The distance to the site's neighbours, change in volume per atom and gap between filled and empty levels of barium-doped crystals that contain strontium

Using VASP at the PBEsol level, we obtain the distance to the site's neighbours, change in volume per atom and gap between filled and empty levels for 7 barium-doped crystals that contain strontium. The table below summarizes them.

```
crystal     crystal structure                      defect  mean distance to neighbours (Å)  change in volume (%)  gap between filled and empty levels (eV)
Sr                        fcc  Ba-doped, cell of 27 atoms                            4.220                   0.2                                       0.0
SrTiO3                 I4/mcm  Ba-doped, cell of 40 atoms                            2.794                   0.9                                       1.8
SrCd2As2                P-3m1  Ba-doped, cell of 30 atoms                            3.212                   1.1                                       0.2
SrPb3Se2S2               R-3m  Ba-doped, cell of 32 atoms                            3.164                   1.2                                       0.6
SrO                 rock salt  Ba-doped, cell of 32 atoms                            2.649                   1.4                                       2.9
Sr3Sc2O6               I4/mmm  Ba-doped, cell of 33 atoms                            2.692                   1.6                                       2.4
SrAu2O4                I4_1/a  Ba-doped, cell of 28 atoms                            2.706                   2.1                                       1.5
```

On the whole, the distance to the site's neighbours falls as the gap between filled and empty levels rises, although the trend admits exceptions. Ba-doped SrTiO3 and Ba-doped SrAu2O4 depart from the trend. With a gap between filled and empty levels of 1.8 eV, Ba-doped SrTiO3 exceeds Ba-doped SrAu2O4 (1.5 eV), yet the distance to the site's neighbours of Ba-doped SrTiO3, 2.794 Å, is larger than that of Ba-doped SrAu2O4, 2.706 Å.

For the 4 crystals that contain oxygen, the gap between filled and empty levels averages 2.1 eV. The remaining crystals average 0.3 eV. Ba-doped SrO shows the largest gap between filled and empty levels in the table (2.9 eV), while Ba-doped Sr shows the smallest (0.0 eV).